Computed mean nearest-neighbour distance and surface energy for a set of films that contain magnesium

The following table gives 16 films that contain magnesium together with their mean nearest-neighbour distance and surface energy, as obtained from rigid-ion Morse calculations run in LAMMPS.

| crystal | crystal structure | film | mean nearest-neighbour distance (Å) | surface energy (J/m²) |
|---|---|---|---|---|
| Mg3Zn2O5(100) | C2/m | 13.1 Å | 2.010 | 2.77 |
| MgZnO2(11-20) | R3m | 8.2 Å | 1.931 | 1.28 |
| MgZn4O5(100) | C2/m | 8.7 Å | 1.968 | 2.73 |
| MgSnO3(0001) | R-3 | 19.0 Å | 2.012 | 0.98 |
| Mg3ZnO4(11-20) | P3m1 | 6.6 Å | 1.940 | 1.25 |
| Mg4ZnO5(110) | I4/mmm | 4.2 Å | 2.096 | 1.07 |
| MgNi2O3(10-10) | P-3m1 | 5.1 Å | 1.920 | 2.82 |
| Mg5ZnO6(010) | Cmmm | 19.0 Å | 2.105 | 1.10 |
| MgNiO2(11-20) | R-3m | 7.5 Å | 2.045 | 2.04 |
| MgO(110) | rock salt | 16.4 Å | 2.089 | 2.02 |
| MgGeO3(100) | C2/m | 18.5 Å | 1.790 | 0.71 |
| MgSiO3(001) | C2/m | 16.5 Å | 1.680 | 1.59 |
| MgTi2O5(001) | Cmcm | 14.8 Å | 1.856 | 1.41 |
| MgZn2O3(001) | Immm | 4.5 Å | 2.052 | 2.02 |
| MgZn3O4(010) | Amm2 | 7.8 Å | 1.894 | 2.92 |
| Mg2ZnO3(001) | Immm | 18.1 Å | 2.075 | 1.99 |

We looked for a connection between surface energy and mean nearest-neighbour distance in these data but found none that is clear. The surface energy ranges from 0.71 J/m² for MgGeO3(100) up to 2.92 J/m² for MgZn3O4(010).